**Change in volume per atom and distance to the site's neighbours of point defects in crystals that contain hafnium from calculation**

Using UPET, we computed the change in volume per atom and distance to the site's neighbours of 19 point defects in crystals that contain hafnium at the PET-OMat-S level. The results are listed in the table.

| crystal | crystal structure | defect | change in volume (%) | mean distance to neighbours (Å) |
|---|---|---|---|---|
| BaHfAl4 | F-43m | Ta-doped, cell of 24 atoms | -1.055 | 3.32 |
| Zr3Hf | P6_3/mmc | Sc-doped, cell of 24 atoms | 0.137 | 3.22 |
| LiYZrHf | P3m1 | 25% Ta | -1.837 | 3.16 |
| HfSi2 | Cmcm | Ga-doped, cell of 30 atoms | 0.329 | 2.74 |
| Hf4Ti4Si5 | Cmmm | Ga-doped, cell of 26 atoms | 0.307 | 2.72 |
| HfSiS | P4/nmm | Ti-doped, −1% biaxial strain in the (001) plane, cell of 24 atoms | -0.521 | 2.68 |
| HfB2 | P6/mmm | 12.5% Pb | 3.912 | 2.65 |
| Zr3Hf3C2N2 | Pm | S-doped, cell of 30 atoms | 2.609 | 2.47 |
| Hf2Mo2CN | Cmmm | S-doped, cell of 24 atoms | 3.997 | 2.37 |
| Zr3HfCN3 | Pmmm | W-doped, cell of 32 atoms | -1.001 | 2.30 |
| Zr2Hf5N7 | R-3m | 14.3% C | 1.107 | 2.28 |
| Hf2NbCN2 | P3m1 | Zr-doped, cell of 24 atoms | 0.341 | 2.28 |
| HfO2 | P2_1/c | 12.5% Y | 2.231 | 2.28 |
| ZrHf3Ti2N6 | C2/m | Nb-doped, cell of 24 atoms | 0.934 | 2.27 |
| Hf4CN3 | Cmmm | Ti-doped, cell of 32 atoms | -0.918 | 2.26 |
| Hf5VC2N4 | Cm | Ta-doped, cell of 36 atoms | -0.122 | 2.24 |
| HfTiN2 | P4/mmm | Mo-doped, cell of 32 atoms | -1.004 | 2.21 |
| HfTiO4 | P2_1/m | 12.5% F | 0.983 | 2.04 |
| Hf2Si3C5 | P3m1 | N-doped, cell of 30 atoms | -0.789 | 1.98 |

The largest distance to the site's neighbours in the table belongs to Ta-doped BaHfAl4 (3.32 Å) and the smallest distance to the site's neighbours to N-doped Hf2Si3C5 (1.98 Å). The change in volume per atom and the distance to the site's neighbours vary largely independently of one another in the present data. The 9 crystals that contain nitrogen have a mean distance to the site's neighbours of 2.30 Å, compared with 2.68 Å for the remaining crystals.